## Calculated maximum gap near the Fermi level and substitution energy of tellurium-doped crystals

For 14 tellurium-doped crystals, the maximum gap near the Fermi level and substitution energy were calculated with PBE, using VASP, and are collected in the table.

| crystal | crystal structure | defect | max. gap near the Fermi level (eV) | substitution energy (eV) |
|---|---|---|---|---|
| Cs2LiCl3 | Cmcm | Te-doped, cell of 24 atoms | 3.04 | 3.484 |
| Cs2HfCl6 | Fm-3m | Te-doped, cell of 36 atoms | 2.35 | 3.457 |
| Li3BrCl2 | P3m1 | Te-doped, cell of 48 atoms | 3.06 | 3.228 |
| LiBr | I4/mmm | Te-doped, +2% biaxial strain in the (001) plane, cell of 32 atoms | 3.57 | 3.222 |
| CsRb3ICl3 | Pm-3m | Te-doped, cell of 32 atoms | 3.41 | 2.722 |
| Al5As3P2 | R3m | Te-doped, cell of 30 atoms | 1.32 | 1.333 |
| Al3As2P | Imm2 | Te-doped, cell of 30 atoms | 1.45 | 1.200 |
| CuCl | zinc blende | Te-doped, cell of 32 atoms | 0.62 | 1.067 |
| Al2SbAs | P-4m2 | Te-doped, cell of 32 atoms | 0.70 | 0.966 |
| Al2Ga3As5 | R3m | Te-doped, cell of 30 atoms | 0.40 | 0.944 |
| GaS | – | Te-doped, sheet, cell of 36 atoms | 2.21 | 0.792 |
| PbS | rock salt | Te-doped, cell of 32 atoms | 0.42 | 0.665 |
| Zn2Cd2HgS5 | R3m | Te-doped, cell of 30 atoms | 0.66 | 0.454 |
| Ca3SbN | Pm-3m | Te-doped, cell of 35 atoms | 0.48 | -0.034 |

Where the maximum gap near the Fermi level is larger, the substitution energy is usually higher too. An exception is seen for Te-doped LiBr and Te-doped Cs2LiCl3: Te-doped LiBr has the larger maximum gap near the Fermi level of the two (3.57 eV against 3.04 eV), yet its substitution energy is lower (3.222 eV against 3.484 eV).

Averaged over the 3 crystals that contain lithium, the substitution energy is 3.311 eV. The remaining crystals average 1.233 eV. The highest substitution energy in the table is found for Te-doped Cs2LiCl3 (3.484 eV), the lowest for Te-doped Ca3SbN (-0.034 eV).

Defect energies are given for neutral defects, with atoms exchanged with the pure elements.